For 8 crystals of space group R3m that contain carbon we computed the formation energy, mean nearest-neighbour distance and density at the PET-OMAD-S level in UPET 0.3.1. The results are given in the following table. The mean atomic mass is not a calculated result. It follows directly from the formula.

| crystal | mean atomic mass (u) | formation energy (eV/atom) | mean nearest-neighbour distance (Å) | density (g/cm³) |
|---|---|---|---|---|
| HfTi4CN4 | 43.80 | −1.762 | 2.1319 | 7.4 |
| ZrTaCN | 74.55 | −1.274 | 2.2187 | 10.8 |
| TiVCN | 31.21 | −1.192 | 2.0650 | 5.7 |
| TaMoCN | 75.73 | −0.592 | 2.1305 | 11.9 |
| TiVMoC2 | 43.76 | −0.549 | 2.0810 | 6.7 |
| ZrSiGeC | 50.99 | −0.014 | 2.0842 | 4.6 |
| HfSi6Ge3C4 | 43.78 | 0.066 | 2.0601 | 5.1 |
| GeSn2C2 | 66.81 | 0.564 | 2.1514 | 6.5 |

For the mean nearest-neighbour distance, the range runs from 2.0601 Å for HfSi6Ge3C4 up to 2.2187 Å for ZrTaCN. Broadly speaking, the crystals whose mean nearest-neighbour distance is larger are also the ones whose mean atomic mass is higher. One exception is GeSn2C2 compared with TaMoCN: GeSn2C2 has the larger mean nearest-neighbour distance of the two (2.1514 Å against 2.1305 Å), yet its mean atomic mass is lower (66.81 u against 75.73 u). HfTi4CN4 and TaMoCN have nearly the same mean nearest-neighbour distance (2.1319 Å and 2.1305 Å), but clearly different mean atomic masses: 43.80 u for HfTi4CN4 and 75.73 u for TaMoCN.